The rows hold 10 phosphorus interstitials. Their defect formation energy and maximum shift of a host atom are calculated values, obtained with r2SCAN in the unnamed code.

\begin{tabular}{lrrrr}
\hline
crystal & crystal structure & defect & defect formation energy (eV) & max. shift of a host atom (Å) \\
\hline
WP2 & C2/m & P interstitial, cell of 37 atoms & 5.143 & 0.92 \\
Ga4AsP3 & Amm2 & P interstitial, cell of 33 atoms & 3.857 & 0.78 \\
GaP & R-3m & P interstitial, cell of 29 atoms & 3.968 & 1.24 \\
In4PN3 & P-43m & P interstitial, cell of 33 atoms & 1.772 & 1.16 \\
AlGaPN & P3m1 & P interstitial, +0.8\% biaxial strain in the (0001) plane, cell of 33 atoms & 2.459 & 1.01 \\
TaNbP2 & Imm2 & P interstitial, cell of 33 atoms & 3.729 & 0.27 \\
Ga4P3N & P-4m2 & P interstitial, cell of 33 atoms & 1.302 & 0.94 \\
AlP & NiAs type & P interstitial, cell of 49 atoms & 2.634 & 1.23 \\
NbPS & Immm & P interstitial, cell of 31 atoms & 3.782 & 1.11 \\
Al4As3P & Amm2 & P interstitial, cell of 65 atoms & 3.066 & 1.09 \\
\hline
\end{tabular}

The maximum shift of a host atom does not follow the defect formation energy in any clear way. The P interstitial in TaNbP2 and the P interstitial in NbPS have nearly the same defect formation energy, 3.729 eV and 3.782 eV. Their maximum shift of a host atom differs clearly, 0.27 Å against 1.11 Å. The defect formation energy of the P interstitial in WP2 is the highest here, at 5.143 eV. That of the P interstitial in Ga4P3N is the lowest, at 1.302 eV. Averaged over the 3 crystals that contain nitrogen, the defect formation energy is 1.844 eV. Over all other crystals it is 3.740 eV. These defect energies assume no charge and exchange of atoms with the pure elements.